For 11 films with (100) faces that contain molybdenum, the mean nearest-neighbour distance and surface energy were calculated with EAM using LAMMPS, and the results are given below.

```
crystal       crystal structure    film  mean nearest-neighbour distance (Å)  surface energy (J/m²)
TaMo(100)                  Cmmm   8.0 Å                               2.7462                  2.493
W2Mo(100)                  C2/m  14.3 Å                               2.7358                  2.682
Ta2WMo2(100)               C2/m  19.4 Å                               2.7345                  2.375
W5Mo(100)                  C2/m  14.2 Å                               2.7293                  3.078
W5Mo2(100)                 Fmmm   7.9 Å                               2.7227                  2.842
W3Mo2(100)                 C2/m  19.2 Å                               2.7081                  3.007
WMo2(100)                  Fmmm   4.7 Å                               2.7078                  2.659
WMo4(100)                  C2/m  19.4 Å                               2.7052                  2.450
W2Mo3(100)                 C2/m  12.9 Å                               2.6959                  2.537
WMo3(100)                  C2/m   4.4 Å                               2.6805                  2.285
W4Mo(100)                  C2/m   6.4 Å                               2.6751                  3.100
```

TaMo(100) has the largest mean nearest-neighbour distance, 2.7462 Å, while W4Mo(100) has the smallest, 2.6751 Å. The surface energy and the mean nearest-neighbour distance show no clear relation in this table.